# Films that contain manganese, computed ionisation energy, maximum atomic spin moment and electron affinity

Below are 6 films that contain manganese. For each, ionisation energy, maximum atomic spin moment and electron affinity were calculated with PBE, using SIESTA. Before these calculations, the structures had been relaxed with PBEsol.

| crystal | crystal structure | film | ionisation energy (eV) | max. spin moment of an atom (μB) | electron affinity (eV) |
|---|---|---|---|---|---|
| MnCdTe2(11-20) | P3m1 | 4.5 Å | 4.955 | 4.696 | 3.996 |
| MnSbS2Br(010) | C2/m | 7.6 Å | 5.153 | 4.625 | 4.363 |
| Mn3Cd2Te5(11-20) | R3m | 9.0 Å | 4.588 | 4.610 | 4.437 |
| MnZnTe2(11-20) | R3m | 8.7 Å | 4.672 | 4.569 | 4.275 |
| CsKMnH6(110) | F-43m | 9.0 Å | 4.889 | 2.865 | 3.000 |
| VMnSi2(100) | P2_1 | 4.6 Å | 4.399 | 0.001 | 4.368 |

Crystals with a larger maximum atomic spin moment mostly have a higher ionisation energy as well. Compare Mn3Cd2Te5(11-20) and CsKMnH6(110). For Mn3Cd2Te5(11-20), the maximum atomic spin moment is 4.610 μB, for CsKMnH6(110) it is 2.865 μB. So the maximum atomic spin moment of Mn3Cd2Te5(11-20) is larger. But the ionisation energy of Mn3Cd2Te5(11-20), 4.588 eV, is lower than that of CsKMnH6(110), 4.889 eV. MnCdTe2(11-20) has the largest maximum atomic spin moment in the table, 4.696 μB. The smallest maximum atomic spin moment belongs to VMnSi2(100), with 0.001 μB. Of the crystals in the table, 3 contain tellurium. Mean maximum atomic spin moment of this group: 4.625 μB. Mean maximum atomic spin moment of the others: 2.497 μB.